# Crystals that contain boron: band gap and volume per atom

For 12 crystals that contain boron I computed the band gap and volume per atom with r2SCAN+D4 in the unnamed code, and the results are collected in the table below.

| crystal | band gap (eV) | volume per atom (Å³) |
|---|---|---|
| Al2BN3 (Cmc2_1) | 5.36 | 8.656 |
| Al3BN4 (P-43m) | 3.98 | 9.156 |
| AlB3N4 (Imm2) | 3.09 | 9.931 |
| BP (zinc blende) | 1.40 | 11.548 |
| BP (wurtzite) | 1.14 | 11.551 |
| B2Te5 (I4/m) | 0.89 | 26.635 |
| GaBAs2 (R3m) | 0.64 | 17.941 |
| GaBPN (P-6m2) | 0.40 | 16.514 |
| AlB2N3 (P-6m2) | 0.00 | 11.041 |
| AlB2As3 (P-6m2) | 0.00 | 18.224 |
| AlB2P3 (P-6m2) | 0.00 | 16.190 |
| AlB2Sb3 (P-6m2) | 0.00 | 22.919 |

For the 5 crystals that contain nitrogen, the mean band gap is 2.57 eV. The rest of the table averages 0.58 eV. There is a general tendency for the volume per atom to be smaller where the band gap is larger, with some exceptions. This does not hold for B2Te5 and AlB2N3: the band gap of B2Te5 is larger (0.89 eV compared with 0.00 eV), but its volume per atom is larger, 26.635 Å³ against 11.041 Å³.